## Table of calculated outward shift of the neighbours and maximum shift of a host atom: point defects in crystals that contain iodine

This memo collects calculated outward shift of the neighbours and maximum shift of a host atom for 8 point defects in crystals that contain iodine. The calculations were run with LDA in CP2K.

| crystal | crystal structure | defect | mean outward shift of neighbours (Å) | max. shift of a host atom (Å) |
|---|---|---|---|---|
| TlI | I4/mmm | I vacancy, +1% biaxial strain in the (001) plane, cell of 31 atoms | 0.23 | 0.29 |
| MgScSe2I | I-4m2 | I vacancy, cell of 24 atoms | 0.18 | 0.26 |
| Sn2I3Br | P3m1 | I-on-Br antisite, cell of 24 atoms | 0.07 | 0.12 |
| K3I2Cl | C2/m | I vacancy, +2.4% biaxial strain in the (11-20) plane, cell of 23 atoms | 0.02 | 0.11 |
| LaIO | P4/nmm | I vacancy, cell of 23 atoms | 0.00 | 0.03 |
| Bi2I5Br | Cm | Br-on-I antisite (site 1 of 3), cell of 24 atoms | -0.01 | 0.09 |
| Cd2I3Cl | R-3m | Cl-on-I antisite, cell of 24 atoms | -0.04 | 0.13 |
| CuI | zinc blende | Cu vacancy, cell of 31 atoms | -0.07 | 0.07 |

The maximum shift of a host atom ranges from 0.03 Å for the I vacancy in LaIO to 0.29 Å for the I vacancy in TlI. In most cases, a larger outward shift of the neighbours goes together with a larger maximum shift of a host atom. Comparing the I vacancy in K3I2Cl with the Cl-on-I antisite in Cd2I3Cl shows an exception. The outward shift of the neighbours of the I vacancy in K3I2Cl is larger (0.02 Å against -0.04 Å), while its maximum shift of a host atom is smaller (0.11 Å against 0.13 Å).